**Table of mean nearest-neighbour distance and surface energy for films that contain cobalt**

The mean nearest-neighbour distance and surface energy in this table belong to 14 films that contain cobalt and result from calculations with PBEsol in VASP.

| crystal | crystal structure | film | mean nearest-neighbour distance (Å) | surface energy (J/m²) |
|---|---|---|---|---|
| NbCo2SbS2(100) | Pmn2_1 | 5.4 Å | 2.21 | 0.8 |
| Al7Co(110) | P2/m | 4.8 Å | 2.53 | 0.8 |
| CoNiO2(11-20) | R-3m | 5.6 Å | 1.79 | 1.5 |
| CoNi2Si6(100) | Immm | 5.7 Å | 2.30 | 1.8 |
| Co2PtSi6(001) | Immm | 17.1 Å | 2.31 | 2.0 |
| CoSi2(311) | fluorite | 8.0 Å | 2.28 | 2.3 |
| TiTaCoRu(110) | P4mm | 8.6 Å | 2.53 | 2.4 |
| AlCo(001) | P2_13 | 11.4 Å | 2.36 | 2.4 |
| LaCo2B2(100) | I4/mmm | 3.6 Å | 2.07 | 2.4 |
| MnGaCo2(110) | Heusler | 6.0 Å | 2.38 | 2.4 |
| CoNi6(100) | C2/m | 5.0 Å | 2.38 | 2.6 |
| TiCo3(111) | Cu3Au type | 8.2 Å | 2.45 | 2.6 |
| CoReP(010) | Pnma | 5.6 Å | 2.25 | 2.7 |
| CoW2B2(100) | Immm | 9.5 Å | 2.05 | 4.2 |

The mean nearest-neighbour distance is 2.07 Å for LaCo2B2(100) and 2.05 Å for CoW2B2(100), almost equal. The surface energy, however, is 2.4 J/m² for LaCo2B2(100) and 4.2 J/m² for CoW2B2(100). If you sort by mean nearest-neighbour distance, the surface energies come out with no clear pattern.